We calculated the lattice parameter a and Fermi velocity of 9 crystals with the Heusler structure. The method was vdW-DF-cx, and the program was VASP 6.6.1. Unlike the other columns, the mean atomic mass follows directly from the formula.

| crystal | mean atomic mass (u) | a (Å) | mean Fermi velocity (×10⁵ m/s) |
|---|---|---|---|
| Lu2MgGa | 111 | 7.05 | 3.9 |
| ScZn2Au | 93 | 6.34 | 6.6 |
| VCo2Si | 49 | 5.61 | 1.8 |
| AlGaNi2 | 54 | 5.74 | 7.3 |
| Lu2MgAl | 100 | 7.12 | 4.3 |
| Zn2AgAu | 109 | 6.26 | 14.3 |
| LiZn2Au | 84 | 6.15 | 12.6 |
| Lu2MgIn | 122 | 7.27 | 3.6 |
| Lu2MgTa | 139 | 7.09 | 1.9 |

As a rule, the mean atomic mass is higher where the lattice parameter a is larger. The rule does not always hold. Lu2MgGa and Lu2MgAl are a counterexample. With 7.12 Å against 7.05 Å, Lu2MgAl has the larger lattice parameter a. But its mean atomic mass is lower: 100 u, against 111 u for Lu2MgGa.

The lattice parameter a is almost equal for Lu2MgAl (7.12 Å) and Lu2MgTa (7.09 Å). The mean atomic mass is not: 100 u for Lu2MgAl, 139 u for Lu2MgTa. The lattice parameter a is largest for Lu2MgIn (7.27 Å) and smallest for VCo2Si (5.61 Å).